Films with (100) faces: surface energy, minimum direct gap, electron affinity and ionisation energy

The table lists the surface energy, minimum direct gap, electron affinity and ionisation energy of 10 films with (100) faces, calculated with HSE06 in the unnamed plane-wave code.

```
crystal,crystal structure,film,surface energy (J/m²),minimum direct gap (eV),electron affinity (eV),ionisation energy (eV)
Ca2PtO4(100),Pbam,8.6 Å,1.98,1.6,3.67,5.12
Ca2SnO4(100),Pbam,5.7 Å,1.68,2.8,3.39,6.16
LaZnPO(100),P4/nmm,8.0 Å,0.92,2.0,2.14,4.18
Zn2GeSnAs4(100),I-4,8.6 Å,0.87,0.9,4.65,5.26
Sr2MgSb2(100),Cmc2_1,9.5 Å,0.76,1.1,2.87,3.94
Cd2SiSnP4(100),I-4,5.8 Å,0.74,1.6,3.61,5.04
Sr3SiO(100),Pnma,14.1 Å,0.60,0.4,1.49,1.91
Bi2SO2(100),Pnnm,7.6 Å,0.42,2.6,2.94,5.43
SrS3(100),Aea2,10.1 Å,0.28,2.1,2.98,5.07
MgAg2GeTe4(100),I-42m,6.3 Å,0.15,2.2,3.75,5.94
```

Ionisation energy and electron affinity mostly rise together: a higher ionisation energy usually means a larger electron affinity. An exception: the ionisation energy of Ca2SnO4(100) is higher than that of Zn2GeSnAs4(100) (6.16 eV against 5.26 eV), but its electron affinity is smaller (3.39 eV against 4.65 eV). The tendency fails for Bi2SO2(100) and Cd2SiSnP4(100) too: with 5.43 eV against 5.04 eV, Bi2SO2(100) has the higher ionisation energy, but with 2.94 eV against 3.61 eV, its electron affinity is smaller than that of Cd2SiSnP4(100).